Results for crystals that contain sulfur: volume per atom and band gap

The table below lists the volume per atom and band gap of 10 crystals that contain sulfur, as calculated with rSCAN in VASP. The mean atomic mass is not a calculated result. It follows directly from the chemical formula.

```
crystal    structure  volume per atom (Å³)  mean atomic mass (u)  band gap (eV)
Sc2SO2        I4/mmm                  14.0                 30.79          2.140
NiS        NiAs type                  13.1                 45.38          0.000
MgS           P6_3mc                  22.5                 28.18          4.125
CdS           P6_3mc                  25.4                 72.23          1.548
Hg2SeS         P-4m2                  27.9                128.05          0.000
Mg4Te2SeS         Pm                  28.6                 57.93          2.391
ZnS           P6_3mc                  19.5                 48.72          2.743
Ge4Se3S        Pm-3m                  21.6                 69.94          0.000
In2TeS          Fmmm                  30.2                 97.32          0.173
HgS           P6_3mc                  26.2                116.33          0.000
```

Looking at the volume per atom column, In2TeS stands at the top with 30.2 Å³, whereas NiS, at 13.1 Å³, has the smallest volume per atom of the table. In general, a higher mean atomic mass goes along with a larger volume per atom in these crystals, with some exceptions. The comparison between NiS and MgS departs from this pattern, since NiS has the higher mean atomic mass, 45.38 u against 28.18 u, while its volume per atom is smaller, 13.1 Å³ against 22.5 Å³. With one element stepping down its group through ZnS 19.5 Å³, CdS 25.4 Å³, HgS 26.2 Å³, the volume per atom rises from each member to the next.